# Calculated minimum direct gaps of crystals that contain oxygen

The table below lists the calculated minimum direct gaps of 8 crystals that contain oxygen, obtained with PBEsol in CP2K. The crystal structures had been relaxed beforehand with rev-vdW-DF2. The mean atomic mass is not a calculated result but follows directly from the chemical formula.

| crystal | structure | minimum direct gap (eV) | mean atomic mass (u) |
|---|---|---|---|
| GeSn3O4 | Cm | 1.5 | 61.59 |
| GeSn3O4 | P4mm | 1.5 | 61.59 |
| ZnGeSn2O4 | Cm | 1.2 | 54.93 |
| Sb2TeO2 | R3m | 0.8 | 80.62 |
| As2TeO2 | R3m | 0.5 | 61.89 |
| Sr2Pb2SO3 | Fmm2 | 0.5 | 83.71 |
| Bi2TeO2 | R3m | 0.5 | 115.51 |
| Pt3GeO4 | Cm | 0.2 | 90.23 |

Looking down the table, the crystals with a larger minimum direct gap mostly show a lower mean atomic mass. GeSn3O4 (Cm) does not fit this tendency: its minimum direct gap is larger than that of ZnGeSn2O4 (1.5 eV against 1.2 eV), yet its mean atomic mass is higher (61.59 u against 54.93 u). For the series As2TeO2 0.5 eV, Sb2TeO2 0.8 eV, Bi2TeO2 0.5 eV, where only one element changes down a group, the minimum direct gap does not move consistently in either direction.